This table contains calculated values of electron affinity, ionisation energy and minimum direct gap for 11 films that contain oxygen. All calculations were done in CP2K 2026.2 using PBE. The calculations used crystal structures relaxed with PBEsol.

```
crystal         crystal structure    film  electron affinity (eV)  ionisation energy (eV)  minimum direct gap (eV)
Mg3ZnO4(010)                 C2/m   7.5 Å                   3.366                   4.655                    1.289
Zn2SO(010)                     Cm  10.4 Å                   4.138                   6.147                    2.008
GaInO3(11-20)                 R3c   5.3 Å                   5.424                   6.823                    1.492
TaNO(100)                    C2/m  12.4 Å                   4.603                   6.924                    2.545
Mg3Cd2O5(010)                Immm   8.9 Å                   3.402                   5.038                    1.721
ZrHfO4(010)                P2_1/m   5.2 Å                   2.397                   5.469                    3.135
BaSr2O3(10-10)              P-3m1  12.8 Å                   1.956                   2.483                    0.943
LiAlO2(11-20)                R-3m   4.2 Å                   2.804                   5.305                    2.501
ZrSiO4(100)              I4_1/amd   9.9 Å                   3.219                   7.498                    4.450
Sc2O3(0001)                  R-3c   7.1 Å                   3.614                   8.481                    5.016
Li2HfO3(010)                 C2/c   8.9 Å                   2.297                   5.598                    3.309
```

For most crystals in the table, a larger minimum direct gap corresponds to a higher ionisation energy. One exception is ZrHfO4(010). Its minimum direct gap is larger than that of GaInO3(11-20) (3.135 eV against 1.492 eV), but its ionisation energy, 5.469 eV, is lower than that of GaInO3(11-20), 6.823 eV. Sc2O3(0001) has the largest minimum direct gap (5.016 eV) and BaSr2O3(10-10) the smallest (0.943 eV).